**Table of density and mean nearest-neighbour distance for crystals of space group Im-3m**

For 15 crystals of space group Im-3m, the density and mean nearest-neighbour distance were calculated with PBEsol using VASP 6.6.1 and are given below. The mean atomic mass is derived from the composition and does not depend on the calculations.

```
crystal     mean atomic mass (u)  density (g/cm³)  mean nearest-neighbour distance (Å)
W3Sb7                     140.38             10.7                                2.799
In7Pt3                    138.90             10.9                                2.777
Cd7Pt3                    137.21             11.0                                2.753
In4Pt                     130.87              8.8                                2.719
Y4CuIr3                   124.48             10.6                                2.937
LiLa3Ag4                  106.89              7.2                                3.174
Mg4TlAg3                   78.15              6.9                                2.906
Li3LaAg4                   73.90              6.2                                2.945
Se3S                       67.24              5.5                                2.731
CsRb3Cl4                   66.39              3.6                                3.415
Co4SiGe3                   60.21              8.6                                2.469
Al4NiRh3                   59.42              7.7                                2.557
La3YTi4O12                 44.45              6.3                                2.105
Li3AgF4                    25.59              4.1                                2.370
YAl3F12                    24.86              3.0                                1.815
```

Of the crystals listed, Cd7Pt3 has the highest density (11.0 g/cm³) and YAl3F12 the lowest (3.0 g/cm³). The density and the mean atomic mass tend to rise together: a higher density usually comes with a higher mean atomic mass. Al4NiRh3 and Li3LaAg4 run against this tendency. The density is 7.7 g/cm³ for Al4NiRh3 and 6.2 g/cm³ for Li3LaAg4, but the mean atomic mass of Al4NiRh3, 59.42 u, is lower than that of Li3LaAg4, 73.90 u. The volume per atom is 19.7 Å³ for Li3LaAg4 and 12.9 Å³ for Al4NiRh3. This difference explains why Li3LaAg4 is the less dense crystal despite its heavier atoms. Co4SiGe3 is also an exception: its density is higher than that of Mg4TlAg3 (8.6 g/cm³ against 6.9 g/cm³), yet its mean atomic mass is lower (60.21 u against 78.15 u). Because its volume per atom of 18.9 Å³ exceeds the 11.6 Å³ of Co4SiGe3, Mg4TlAg3 has the lower density, although its atoms are heavier on average.